Calculated mean nearest-neighbour distance, in-plane Young's modulus and maximum atomic spin moment of single layers

Below, 7 single layers are compared by their mean nearest-neighbour distance, in-plane Young's modulus and maximum atomic spin moment, each calculated with PBEsol as implemented in GPAW.

| crystal | mean nearest-neighbour distance (Å) | in-plane Young's modulus (N/m) | max. spin moment of an atom (μB) |
|---|---|---|---|
| MnBr2 | 2.663 | 30.8 | 4.301 |
| MnTe | 2.532 | 30.5 | 1.561 |
| CrGaS2I2 | 2.506 | 74.0 | 2.663 |
| FeCl2 | 2.429 | 40.9 | 3.415 |
| FeCl3 | 2.375 | 22.9 | 3.799 |
| TiCrCl6 | 2.352 | 22.8 | 2.844 |
| CrCl3 | 2.324 | 35.8 | 2.697 |

Of all entries, CrGaS2I2 shows the highest in-plane Young's modulus, 74.0 N/m, and TiCrCl6 the lowest, 22.8 N/m. Within this table, the maximum atomic spin moment and the in-plane Young's modulus show no clear relation to each other. Compare CrGaS2I2 (maximum atomic spin moment 2.663 μB, in-plane Young's modulus 74.0 N/m) with CrCl3 (maximum atomic spin moment 2.697 μB, in-plane Young's modulus 35.8 N/m): nearly equal in maximum atomic spin moment, yet clearly apart in in-plane Young's modulus.